The numbers below are calculated, not measured: ionisation energy, electron affinity and minimum direct gap for 10 films with (001) faces that contain silicon, obtained with HSE06@PBE in GPAW. Before these calculations, the structures had been relaxed with a different method, PBEsol.

| crystal | crystal structure | film | ionisation energy (eV) | electron affinity (eV) | minimum direct gap (eV) |
|---|---|---|---|---|---|
| ZnSiO3(001) | C2/m | 11.0 Å | 9.1 | 4.27 | 4.8 |
| ZrSiO4(001) | I4_1/a | 5.2 Å | 8.7 | 2.40 | 6.3 |
| SiO2(001) | C2/c | 13.7 Å | 8.1 | 4.12 | 3.9 |
| Si2GeN4(001) | P2_1/m | 13.6 Å | 8.0 | 3.58 | 4.5 |
| Al2Si2O7(001) | C2/c | 4.4 Å | 7.7 | 2.10 | 5.6 |
| SiGeN2O(001) | P2_1 | 19.2 Å | 7.5 | 3.20 | 4.5 |
| Si5Se2O8(001) | – | 9 Å, Se at the surface | 7.2 | 3.66 | 3.6 |
| Si(001) | diamond | 5.4 Å, H-capped | 5.8 | 3.07 | 2.7 |
| SiGe(001) | C2/m | 6.7 Å, H-capped | 5.4 | 3.20 | 2.3 |
| SiGe7(001) | C2/m | 8.0 Å, H-capped | 4.8 | 3.09 | 1.8 |

The largest minimum direct gap in the table belongs to ZrSiO4(001) (6.3 eV). The smallest belongs to SiGe7(001) (1.8 eV). Looking down the columns, crystals with a larger minimum direct gap usually also show a higher ionisation energy. For Al2Si2O7(001) and SiO2(001), the minimum direct gap is 5.6 eV and 3.9 eV, and the ionisation energy is 7.7 eV and 8.1 eV. Here the crystal with the larger minimum direct gap has the lower ionisation energy, against the tendency. Averaged over the 6 crystals that contain oxygen, the minimum direct gap comes to 4.8 eV, compared with 2.8 eV for the remaining ones.